# Calculated density and mean nearest-neighbour distance for crystals that contain antimony

We calculated density and mean nearest-neighbour distance for 18 crystals that contain antimony. The method was PBE+D3 and the program was GPAW. The results are collected in the table below.

\begin{tabular}{lrrr}
\hline
crystal & structure & density (g/cm³) & mean nearest-neighbour distance (Å) \\
\hline
Al2SbP & P-4m2 & 3.5 & 2.479 \\
Ga2In2SbP3 & Cmm2 & 4.8 & 2.490 \\
Ga2SbP & P-4m2 & 4.9 & 2.487 \\
AlIn2SbAs2 & Imm2 & 5.1 & 2.614 \\
GaInSbP & R3m & 5.1 & 2.504 \\
In3SbP2 & P3m1 & 5.1 & 2.600 \\
Ga3Sb2P & Imm2 & 5.1 & 2.487 \\
Ga4SbAs3 & Amm2 & 5.2 & 2.504 \\
AlIn3Sb4 & P3m1 & 5.3 & 2.777 \\
Ga2In2Sb3P & Amm2 & 5.3 & 2.606 \\
Ga3Sb2As & Imm2 & 5.4 & 2.550 \\
In4SbAs2P & Pm & 5.4 & 2.634 \\
GaInSbAs & Pmm2 & 5.4 & 2.606 \\
GaInSb2 & P-4m2 & 5.5 & 2.728 \\
Sb2Se3 & R-3m & 5.9 & 2.844 \\
BiSb & zinc blende & 6.2 & 3.059 \\
BiSb & wurtzite & 6.6 & 2.974 \\
BiSb & R3m & 8.3 & 3.019 \\
\hline
\end{tabular}

Compare the columns for density and mean nearest-neighbour distance. Where the density is higher, the mean nearest-neighbour distance is mostly larger too. Not every pair fits. Compare Ga3Sb2As (density 5.4 g/cm³, mean nearest-neighbour distance 2.550 Å) with AlIn2SbAs2 (density 5.1 g/cm³, mean nearest-neighbour distance 2.614 Å). The density is higher for Ga3Sb2As, and yet the mean nearest-neighbour distance is smaller. Ga4SbAs3 and In3SbP2 also go against the tendency. With 5.2 g/cm³, the density of Ga4SbAs3 is higher than the 5.1 g/cm³ of In3SbP2. Its mean nearest-neighbour distance, however, is smaller, at 2.504 Å compared with 2.600 Å. For the mean nearest-neighbour distance, the two ends of the range are BiSb (zinc blende) and Al2SbP. BiSb (zinc blende) sits at the top with 3.059 Å, and Al2SbP sits at the bottom with 2.479 Å.

It is worth remembering that some of these crystals exist only on paper. Calculations of this kind cannot show whether all of them can be made.